The table lists the volume per atom, longitudinal speed of sound and Poisson's ratio of 13 crystals that contain chromium. All values were calculated with PET-OMat-S in UPET.

| crystal | volume per atom (Å³) | longitudinal speed of sound (km/s) | Poisson's ratio |
|---|---|---|---|
| Eu2MnCrBi4 (Imm2) | 28.976 | 2.657 | 0.2188 |
| LiCrTe2 (P-3m1) | 23.319 | 3.982 | 0.1802 |
| TaCrMo2P4 (Pmm2) | 14.324 | 6.743 | 0.2463 |
| CrW (Cmmm) | 14.101 | 5.478 | 0.2888 |
| Nb2CrSi6 (C222) | 13.897 | 7.922 | 0.2215 |
| V2CrRh5 (Imm2) | 13.588 | 5.791 | 0.2927 |
| Cr2Co2SiGe (P-3m1) | 11.840 | 5.751 | 0.3435 |
| Ta3VCr2C6 (P3) | 10.726 | 6.553 | 0.3372 |
| Nb4CrN5 (C2/m) | 10.634 | 7.021 | 0.3280 |
| Ta2CrC3 (P-3m1) | 10.432 | 6.354 | 0.2273 |
| ZrCr4Mo3N8 (Cm) | 9.495 | 8.163 | 0.2351 |
| Mg2CrMoN4 (P-6m2) | 9.277 | 9.082 | 0.1942 |
| CrNiB8 (C2/m) | 7.547 | 10.139 | 0.2344 |

Cr2Co2SiGe has the highest Poisson's ratio in the table, at 0.3435. LiCrTe2 has the lowest, at 0.1802. Knowing the Poisson's ratio of a crystal in this table says little about its volume per atom. Eu2MnCrBi4 and Nb2CrSi6 are close in Poisson's ratio: 0.2188 and 0.2215. In volume per atom they are far apart: 28.976 Å³ and 13.897 Å³.